## Results on mean nearest-neighbour distance and density for crystals that contain iridium

This report covers 11 crystals that contain iridium. Their mean nearest-neighbour distance and density were obtained from rVV10 calculations carried out in VASP and are given in the following table. The mean atomic mass is given by the composition and is therefore independent of the calculations reported here.

```
crystal            mean nearest-neighbour distance (Å)  mean atomic mass (u)  density (g/cm³)
HfIr (CsCl type)                                2.8681                   185           16.946
V3Ir (Pm-3n)                                    2.4776                    86           10.277
IrO2 (Pa-3)                                     2.0355                    75           12.103
Ni2IrSi6 (P-3m1)                                2.3826                    53            6.082
LuIr (CsCl type)                                2.9328                   184           15.699
IrTe2 (CdI2 type)                               2.7144                   149            9.483
IrWO5 (I4mm)                                    1.8741                    65            6.123
IrOsS4 (P2/m)                                   2.4038                    85            7.688
ZrIr (CsCl type)                                2.8903                   142           12.661
YIr (CsCl type)                                 2.9951                   141           11.285
CuIrWMo (Pmm2)                                  2.7334                   134           14.843
```

Crystals with a higher mean atomic mass tend to have a larger mean nearest-neighbour distance as well, although the relation is not strict. The comparison of HfIr with YIr runs against this tendency. Although the mean atomic mass of HfIr is higher, at 185 u compared with 141 u, its mean nearest-neighbour distance of 2.8681 Å is smaller than the 2.9951 Å of YIr.